The table below lists the volume per atom and formation energy of 18 crystals that contain aluminium, calculated with PBEsol in VASP.

| crystal | structure | volume per atom (Å³) | formation energy (eV/atom) |
|---|---|---|---|
| Zn2AlAuTe4 | I-42m | 28.7 | −0.317 |
| AlInSe3 | C2/m | 24.0 | −0.601 |
| AlAuSe2 | I-42d | 23.8 | −0.436 |
| AlGa3InAs5 | C2 | 23.8 | −0.302 |
| La2TiAlS6 | P4/mmm | 19.9 | −1.554 |
| Al4B2As5P | Cm | 19.1 | −0.156 |
| Al3In5P8 | C2/m | 19.1 | −0.074 |
| Al3Ga3Sb2N4 | Cm | 15.0 | −0.474 |
| Y6ScAlN8 | P2/m | 13.2 | −1.738 |
| TiAlWC | P6_3mc | 13.2 | −0.517 |
| Zn3AlRh4 | Im-3m | 13.1 | −0.571 |
| Y2AlIn3N6 | Amm2 | 12.7 | −0.670 |
| LaTiAlPbO6 | P4/nmm | 11.4 | −2.901 |
| ScZn4AlO7 | P6_3/mmc | 11.3 | −2.208 |
| BaAl2PbO6 | P4/mmm | 11.2 | −2.266 |
| SrAl2PbO6 | P4/mmm | 10.7 | −2.325 |
| LaScAl2O6 | P4/mmm | 10.1 | −3.210 |
| Al6InN7 | R-3m | 8.9 | −1.116 |

- In terms of formation energy, the extremes are Al3In5P8 (−0.074 eV/atom) and LaScAl2O6 (−3.210 eV/atom).
- The formation energy and the volume per atom broadly move together: crystals with a higher formation energy mostly show a larger volume per atom.
- Compare Al6InN7 with LaTiAlPbO6: the former has the higher formation energy, at −1.116 eV/atom against −2.901 eV/atom, but its volume per atom of 8.9 Å³ is smaller than the 11.4 Å³ of LaTiAlPbO6.
- A second departure from the trend is found for Al4B2As5P and AlInSe3. Although the formation energy of Al4B2As5P is higher (−0.156 eV/atom compared with −0.601 eV/atom), its volume per atom is smaller, at 19.1 Å³ against 24.0 Å³ for AlInSe3.
- The 5 crystals that contain oxygen have a mean formation energy of −2.582 eV/atom, compared with −0.656 eV/atom for the rest.